The table below lists the mean nearest-neighbour distance, Young's modulus, static permittivity and formation energy of 12 crystals of space group Fm-3m, all calculated with PBEsol in VASP 6.6.1.

| crystal | mean nearest-neighbour distance (Å) | Young's modulus (GPa) | static relative permittivity | formation energy (eV/atom) |
|---|---|---|---|---|
| Ba2ZnMoO6 | 2.132 | 165 | 36.67 | −2.48 |
| K2CaMgF6 | 2.200 | 84 | 12.43 | −3.39 |
| Sr6ZrO8 | 2.342 | 145 | 14.77 | −3.01 |
| Ba2SrSO6 | 2.002 | 165 | 16.41 | −2.33 |
| Ca2OsH6 | 1.901 | 107 | 11.15 | −0.66 |
| K2NbSbO6 | 2.150 | 294 | 22.22 | −2.17 |
| Rb2SiF6 | 1.996 | 23 | 5.30 | −3.20 |
| Zn2FeH6 | 1.682 | 94 | 89.34 | 0.01 |
| Cs2TeCl6 | 2.798 | 16 | 7.41 | −1.39 |
| Rb2TiCl6 | 2.595 | 19 | 7.96 | −1.88 |
| Ba2CaMoO6 | 2.162 | 170 | 40.19 | −2.80 |
| Sr6TiO8 | 2.279 | 152 | 21.37 | −2.93 |

- The Young's modulus was highest for K2NbSbO6 (294 GPa) and lowest for Cs2TeCl6 (16 GPa).
- Crystals with a higher Young's modulus mostly had a higher static permittivity as well.
- One case ran the other way: Ba2SrSO6, with the higher Young's modulus (165 GPa against 94 GPa for Zn2FeH6), had a static permittivity of 16.41, lower than the 89.34 of Zn2FeH6.
- The mean Young's modulus was 182 GPa among the 6 crystals that contain oxygen and 57 GPa among the rest.